For this exercise we take 17 crystals of three elements and tabulate their bulk modulus, density, minimum optical phonon frequency and shear modulus, values that were calculated with SevenNet-0 using SevenNet 0.13.0.

```
crystal                bulk modulus (GPa)  density (g/cm³)  min. optical phonon at Γ (cm⁻¹)  shear modulus (GPa)
Re2SiGe (P2_1)                      205.0             13.6                               57                   31
HfMo3N4 (P2/m)                      329.4             10.4                             -106                  127
HfVN2 (P4/mmm)                      286.8             10.2                             -214                   57
Ru6Si2B (P-62m)                     212.6              9.9                               31                   17
Fe2Ni5Rh (Pmmm)                     174.4              9.2                              116                   57
Fe2CoPd (P-6m2)                     183.1              8.6                               42                   34
TaRuO4 (Cmmm)                       238.2              8.4                               44                   66
CoRuSn8 (I-4c2)                      65.3              8.0                               21                   13
SrPbO3 (Imma)                       101.8              7.4                              -44                   42
KInPt (half-Heusler)                 40.2              6.9                               79                   19
ZnPdO2 (Pmna)                       131.5              6.7                              -54                   28
GePb3S4 (P4/mmm)                     47.3              6.7                             -184                   26
AlCoNi (half-Heusler)               144.5              5.8                              214                   34
Ta4S5O5 (P-1)                        40.4              4.9                             -110                   15
ZrCo2Si6 (I4/mmm)                   163.3              4.6                               88                   46
Si2Ge3Sn (Imm2)                      56.2              4.5                               67                   19
Mg5SeS4 (I4/mmm)                     70.0              3.0                               74                   34
```

Broadly speaking, the crystals with a higher bulk modulus are also those with a higher density, though the link is a tendency rather than a rule. A case that runs against it is ZrCo2Si6, whose bulk modulus of 163.3 GPa exceeds the 65.3 GPa of CoRuSn8, while its density of 4.6 g/cm³ is lower than the value for CoRuSn8, 8.0 g/cm³.

We find another departure from the pattern in Mg5SeS4 and KInPt. With 70.0 GPa, the bulk modulus of Mg5SeS4 is higher than the 40.2 GPa of KInPt, and yet the density of Mg5SeS4, 3.0 g/cm³, is lower than that of KInPt, 6.9 g/cm³. Of all the crystals in the table, HfMo3N4 has the highest bulk modulus, 329.4 GPa, and KInPt the lowest, 40.2 GPa. Averaging the bulk modulus over the 3 crystals that contain sulfur gives 52.6 GPa, compared with 166.6 GPa for the rest.

Before reading the table further, recall the convention used for phonon frequencies. A negative value stands for an imaginary frequency, so any crystal showing one cannot be stable in the structure that was computed.